## Effective hole mass and band gap of crystals of space group P3m1: calculated values

The following table covers 6 crystals of space group P3m1. The effective hole mass and band gap given there were calculated in GPAW 26.7.0 with TASK. All structures had first been relaxed with HSE06, and the calculations were made on those. The column for mean atomic mass requires no calculation, since it follows from the formula.

\begin{tabular}{lrrr}
\hline
crystal & hole mass (mₑ) & mean atomic mass (u) & band gap (eV) \\
\hline
ZnBePbSe3 & 0.46 & 86.4 & 1.026 \\
ZnSnPbSe3 & 0.65 & 104.7 & 1.511 \\
ZnHgPbSe3 & 0.64 & 118.3 & 1.549 \\
ZnCdPbSe3 & 0.71 & 103.7 & 2.156 \\
MgZnPbSe3 & 0.78 & 89.0 & 2.274 \\
AlAgS2 & 0.76 & 49.7 & 3.127 \\
\hline
\end{tabular}

There is a general tendency for the effective hole mass to be larger where the band gap is larger. This does not hold for ZnHgPbSe3 and ZnSnPbSe3. The band gap of ZnHgPbSe3 is larger, at 1.549 eV against 1.511 eV, but its effective hole mass is smaller, at 0.64 mₑ against 0.65 mₑ.